## A comparison of volume per atom, density and minimum direct gap across crystals that contain silicon

Calculations with revPBE in SIESTA provide the volume per atom, density and minimum direct gap of 10 crystals that contain silicon, which are set out in the table below. The mean atomic mass listed in the table is not a result of the calculations but follows directly from the chemical formula.

```
crystal    structure  mean atomic mass (u)  volume per atom (Å³)  density (g/cm³)  minimum direct gap (eV)
ZnSiN2          P3m1                    30                 10.97             4.60                    0.615
CdSi2PbO7         C2                    44                 13.43             5.48                    0.885
SnSiO4          Cmmm                    35                 10.54             5.54                    1.244
ZrSiO4          Cmmm                    31                 10.70             4.74                    1.313
Zr2SiPbO8      I-4m2                    45                 13.10             5.76                    1.651
HfSiO4          Cmmm                    45                 10.54             7.11                    1.750
Si3SnO8         P2/m                    28                  9.32             4.91                    2.261
Si3N4         P6_3/m                    20                 10.79             3.08                    4.314
Si3GeO8          R3m                    24                 18.67             2.11                    4.431
HfSi2O6         C222                    37                 17.41             3.50                    5.466
```

Of all the crystals listed, HfSiO4 shows the highest density (7.11 g/cm³), while the lowest density belongs to Si3GeO8 (2.11 g/cm³). There is a general tendency for the density to increase along with the mean atomic mass: a higher mean atomic mass usually goes together with a higher density.

HfSi2O6 runs against this tendency: its mean atomic mass of 37 u is higher than that of Si3SnO8 (28 u), yet its density, 3.50 g/cm³, is lower than the 4.91 g/cm³ found for Si3SnO8. Since density is the mean atomic mass divided by the volume per atom, the larger room taken by each atom in HfSi2O6, 17.41 Å³ against 9.32 Å³ for Si3SnO8, makes it the less dense of the two despite its heavier atoms.